The table below lists the mean nearest-neighbour distance, surface energy and density of states near the Fermi level of 13 films that contain niobium, as calculated with r2SCAN in the unnamed plane-wave code.

```
crystal,crystal structure,film,mean nearest-neighbour distance (Å),surface energy (J/m²),DOS within 0.2 eV of the Fermi level (states/eV per atom)
NbS(11-20),NiAs type,9.8 Å,2.4560,1.13,0.76
NbB2(10-11),P6/mmm,8.3 Å,1.9526,1.86,0.23
YNbBe2Si2(11-20),P-3m1,7.5 Å,2.3663,1.71,0.48
NbWSi2C4(11-20),P3m1,7.8 Å,1.9016,1.94,0.23
ScNbB2(100),Pmn2_1,6.3 Å,2.0447,2.60,0.40
TiNbMo2(010),Imm2,4.5 Å,2.5694,2.55,1.31
Nb2AlC(10-10),P6_3/mmc,13.4 Å,2.3182,2.98,0.51
TaNbC2(11-20),P-6m2,7.4 Å,2.0770,2.47,0.47
Nb2Au3(110),I4/mmm,4.1 Å,2.7689,1.68,1.15
TiNbSiGe(010),Cm,5.4 Å,2.4828,1.36,0.60
NbO(110),Pm-3m,13.8 Å,2.0779,2.40,0.50
TaNbAsP(100),Imm2,6.7 Å,2.4822,2.49,0.57
TiNbO4(100),Cmmm,9.9 Å,1.9189,1.01,0.37
```

By and large, mean nearest-neighbour distance and density of states near the Fermi level rise together in this table, with a larger mean nearest-neighbour distance usually meaning a higher density of states near the Fermi level. An exception is NbB2(10-11): its mean nearest-neighbour distance is larger than that of TiNbO4(100) (1.9526 Å against 1.9189 Å), yet its density of states near the Fermi level is lower (0.23 states/eV per atom against 0.37 states/eV per atom).